Calculated values of defect formation energy and density of states near the Fermi level are given for 8 point defects in crystals that contain nickel. All calculations were carried out in GPAW at the PBEsol level.

```
crystal    crystal structure                                                                  defect  defect formation energy (eV)  DOS within 0.4 eV of the Fermi level (states/eV per atom)
Be3Ni                 I4/mmm                                        H interstitial, cell of 37 atoms                           0.5                                                       0.24
NiSi2                 I4/mmm  Si vacancy, −0.75% biaxial strain in the (001) plane, cell of 23 atoms                           0.3                                                       0.27
CoNiSi4               P4/mmm                                     Si-on-Co antisite, cell of 24 atoms                           3.8                                                       0.27
Al3Ni2                 P-3m1                                            Ni vacancy, cell of 29 atoms                           0.5                                                       0.30
NiPdSi4                 R-3m                                     Pd-on-Ni antisite, cell of 24 atoms                           0.6                                                       0.31
Al3CoNiIr               P4mm                                            Co vacancy, cell of 23 atoms                           1.2                                                       0.40
NiTe2              CdI2 type                                       Ni interstitial, cell of 28 atoms                          −0.1                                                       0.56
TiBeNi2               P4/mmm                                     Be-on-Ni antisite, cell of 32 atoms                           0.7                                                       0.69
```

No tendency linking the density of states near the Fermi level to the defect formation energy could be identified from these data. The lowest defect formation energy was calculated for the Ni interstitial in NiTe2, −0.1 eV, whereas the Si-on-Co antisite in CoNiSi4 reaches the highest defect formation energy in the set, 3.8 eV.

The defect energies are for neutral defects, with atoms exchanged with the pure elements.